Calculated volume per atom, formation energy and band gap for crystals that contain oxygen

This update covers 11 crystals that contain oxygen, with the volume per atom, formation energy and band gap of each calculated with PBEsol in VASP 6.6.1. With PBEsol, calculated band gaps tend to come out smaller than measured ones.

```
crystal,structure,volume per atom (Å³),formation energy (eV/atom),band gap (eV)
Sr2LaNbO6,P4/mmm,15.823,-2.786,0.000
Y2CuO4,I4/mmm,12.077,-2.805,0.000
Sr2ZrNbO6,I4/m,13.332,-3.168,0.000
Li4TaIr3O8,R-3m,9.825,-1.280,0.000
CdPt3O6,Cmmm,11.678,-0.775,0.243
Ag4SeSO8,F222,13.989,-0.684,0.489
MgScNO,P4/mmm,10.485,-2.381,0.755
SrCaSn2O6,Amm2,13.345,-2.257,1.380
Sr4PtO6,R-3c,14.632,-2.371,2.200
ZrHfO4,P2_12_12_1,11.482,-3.620,3.628
Lu2SiGeO7,Cm,13.058,-2.979,4.193
```

Ag4SeSO8 comes out on top for formation energy with -0.684 eV/atom, while ZrHfO4 sits at the bottom with -3.620 eV/atom. We see no clear relation between the band gap and the formation energy in this table.